LAK calculations in VASP give the minimum direct gap and effective hole mass shown below for 7 crystals that contain antimony. The geometries come from an earlier PBE relaxation.

| crystal | structure | minimum direct gap (eV) | hole mass (mₑ) |
|---|---|---|---|
| VBi2SbO8 | I-4 | 2.9 | 1.330 |
| TaAg2SbO6 | R-3 | 2.4 | 1.998 |
| Al5Sb3As2 | I-4m2 | 1.6 | 0.241 |
| Sr4Sb2O | I4/mmm | 1.5 | 0.329 |
| Al3GaSb2As2 | Fmm2 | 1.2 | 0.196 |
| LiSbTe2 | R-3m | 1.0 | 0.606 |
| Al2Ga3Sb5 | I-4m2 | 0.9 | 0.129 |

A larger effective hole mass mostly goes with a larger minimum direct gap. This does not hold for LiSbTe2 and Al5Sb3As2. Although LiSbTe2 has the larger effective hole mass (0.606 mₑ against 0.241 mₑ), its minimum direct gap of 1.0 eV is smaller than the 1.6 eV of Al5Sb3As2. For the 3 entries that contain oxygen, the mean minimum direct gap comes to 2.3 eV, compared with 1.2 eV for the rest.